For 11 crystals of space group R-3m I computed volume per atom and density at the LDA level in CP2K 2026.2. The table gives the values. The mean atomic mass is given by the formula and was not part of the calculations.

| crystal | mean atomic mass (u) | volume per atom (Å³) | density (g/cm³) |
|---|---|---|---|
| ZnPbI4 | 130 | 34.3 | 6.3 |
| Al4CoNi | 38 | 14.2 | 4.4 |
| Al3GaH12 | 10 | 11.2 | 1.5 |
| Ti2AsC | 46 | 12.8 | 5.9 |
| PbSnS2 | 98 | 23.8 | 6.8 |
| GeSnTe2 | 112 | 27.9 | 6.6 |
| MgS2 | 29 | 20.1 | 2.4 |
| SnP3 | 53 | 19.7 | 4.5 |
| Si4Sn | 46 | 22.0 | 3.5 |
| AlIn4Sb4As | 105 | 25.1 | 6.9 |
| MgCdS2 | 50 | 18.5 | 4.5 |

In most cases I see a higher mean atomic mass go along with a larger volume per atom. An exception is MgS2: its volume per atom (20.1 Å³) is larger than that of Ti2AsC (12.8 Å³), yet its mean atomic mass (29 u) is lower than that of Ti2AsC (46 u).